For this numerical experiment the minimum direct gap and ionisation energy of 10 films that contain hafnium were calculated with HSE06@PBE, using GPAW, and the results are collected in the following table. The structures used here were not relaxed in the present calculations but had previously been relaxed with PBEsol.

```json
[
  {"crystal": "HfSiC2(11-20)", "crystal structure": "R3m", "film": "6.6 Å", "minimum direct gap (eV)": 1.7, "ionisation energy (eV)": 4.2},
  {"crystal": "HfO2(010)", "crystal structure": "P2_1/c", "film": "5.2 Å", "minimum direct gap (eV)": 3.4, "ionisation energy (eV)": 5.1},
  {"crystal": "HfNF(110)", "crystal structure": "half-Heusler", "film": "12.7 Å", "minimum direct gap (eV)": 4.6, "ionisation energy (eV)": 5.8},
  {"crystal": "Hf3Sn3Se2S10(110)", "crystal structure": "–", "film": "8 Å, Se at the surface", "minimum direct gap (eV)": 1.6, "ionisation energy (eV)": 6.6},
  {"crystal": "ZrHfS4(010)", "crystal structure": "P2_1/c", "film": "12.5 Å", "minimum direct gap (eV)": 1.9, "ionisation energy (eV)": 7.0},
  {"crystal": "Hf2SO3(100)", "crystal structure": "–", "film": "10 Å, S at the surface", "minimum direct gap (eV)": 2.6, "ionisation energy (eV)": 7.2},
  {"crystal": "HfSnO4(010)", "crystal structure": "P2_1/m", "film": "6.9 Å", "minimum direct gap (eV)": 4.5, "ionisation energy (eV)": 8.1},
  {"crystal": "ZrHfO4(100)", "crystal structure": "I-4m2", "film": "4.0 Å", "minimum direct gap (eV)": 6.6, "ionisation energy (eV)": 8.6},
  {"crystal": "HfGeO4(001)", "crystal structure": "I4_1/a", "film": "5.2 Å", "minimum direct gap (eV)": 5.6, "ionisation energy (eV)": 8.7},
  {"crystal": "Li2HfF6(10-10)", "crystal structure": "P-31m", "film": "8.6 Å", "minimum direct gap (eV)": 9.7, "ionisation energy (eV)": 10.6}
]
```

The ionisation energy spans a range from 4.2 eV for HfSiC2(11-20) up to 10.6 eV for Li2HfF6(10-10). The ionisation energy and the minimum direct gap broadly rise together: crystals whose ionisation energy is higher usually also have a larger minimum direct gap. One pair that departs from this trend is Hf2SO3(100) and HfNF(110). Although the ionisation energy of Hf2SO3(100) is higher (7.2 eV compared with 5.8 eV), its minimum direct gap of 2.6 eV is smaller than the 4.6 eV found for HfNF(110).